Calculated values (vdW-DF-cx, SIESTA 5.4.2) of the mean nearest-neighbour distance and density are tabulated for 12 crystals of space group C2/m. The mean atomic mass requires no calculation beyond the formula.

| crystal | mean nearest-neighbour distance (Å) | mean atomic mass (u) | density (g/cm³) |
|---|---|---|---|
| Li5In3O4 | 2.007 | 36.93 | 4.0 |
| Li2IrO3 | 1.887 | 42.35 | 5.4 |
| NbSbCl8 | 2.432 | 49.83 | 3.1 |
| Hf2TiS6 | 2.476 | 66.36 | 5.4 |
| InS | 2.562 | 73.44 | 5.4 |
| Zr2Hf2CN3 | 2.274 | 74.18 | 10.3 |
| CuAsBr4 | 2.656 | 76.35 | 4.9 |
| InSe | 2.706 | 96.90 | 6.1 |
| PbSnS2 | 2.923 | 97.51 | 6.3 |
| WN | 2.079 | 98.92 | 15.1 |
| As2Te3 | 2.793 | 106.53 | 6.3 |
| InTe | 2.901 | 121.21 | 6.5 |

The mean nearest-neighbour distance ranges from 1.887 Å for Li2IrO3 to 2.923 Å for PbSnS2. Crystals with a higher mean atomic mass mostly have a larger mean nearest-neighbour distance as well. An exception is WN: its mean atomic mass is higher than that of InS (98.92 u against 73.44 u), yet its mean nearest-neighbour distance is smaller (2.079 Å against 2.562 Å).